# Band gaps in a set of crystals of three elements

The table lists 10 crystals of three elements with their band gaps, calculated with WC in PySCF 2.15.1. Each crystal structure had been relaxed with PBE beforehand. The mean atomic mass is not a result of the calculations. It follows from the formula.

| crystal | band gap (eV) | mean atomic mass (u) |
|---|---|---|
| ScAl3N4 (Pm-3m) | 2.0 | 23 |
| Ge2TeS (Cm) | 0.6 | 76 |
| TaNbP2 (Pc) | 0.0 | 84 |
| AlIn3Sb4 (Pmm2) | 0.0 | 107 |
| HfGeO4 (Cmmm) | 1.4 | 53 |
| AlInP2 (R3m) | 1.3 | 51 |
| TaNb2N3 (R32) | 0.0 | 68 |
| Cs2HfCl6 (Fm-3m) | 4.2 | 73 |
| Al3PtIr (P3m1) | 0.0 | 94 |
| TaNbC2 (R-3m) | 0.0 | 74 |

Of the crystals listed, 3 contain niobium. Their mean band gap is 0.0 eV, compared with 1.4 eV for the others. The band gap and the mean atomic mass tend to move in opposite directions: a larger band gap usually means a lower mean atomic mass. The tendency does not hold for Ge2TeS and TaNb2N3. Although Ge2TeS has the larger band gap, 0.6 eV compared with 0.0 eV, its mean atomic mass of 76 u is higher than the 68 u of TaNb2N3.